Calculated mean nearest-neighbour distance, minimum optical phonon frequency and shear modulus of crystals of space group Pmm2

Below are the mean nearest-neighbour distance, minimum optical phonon frequency and shear modulus of 8 crystals of space group Pmm2. None of these numbers comes from experiment. They were all calculated in UPET at the PET-MAD-S 1.6 level.

```
crystal	mean nearest-neighbour distance (Å)	min. optical phonon at Γ (cm⁻¹)	shear modulus (GPa)
NbV3C2N2	2.10	229	209
ZrHfNb2N4	2.23	151	178
TaVP2	2.45	137	117
AlInAsP	2.49	83	34
Al2CuAg	2.67	83	42
Zn2PdRu	2.62	72	58
In2B2AsP3	2.18	68	51
CaCdAsI	2.77	30	5
```

In this set, CaCdAsI has the largest mean nearest-neighbour distance: 2.77 Å. NbV3C2N2 lies at the other end, with 2.10 Å. The shear modulus and the mean nearest-neighbour distance tend to move in opposite directions in this table. A crystal with a higher shear modulus will most often have a smaller mean nearest-neighbour distance. A few may break the pattern. Not every pair follows the trend. For TaVP2 the shear modulus is 117 GPa and the mean nearest-neighbour distance is 2.45 Å. For In2B2AsP3 they are 51 GPa and 2.18 Å. So TaVP2 has the higher shear modulus, but its mean nearest-neighbour distance is larger.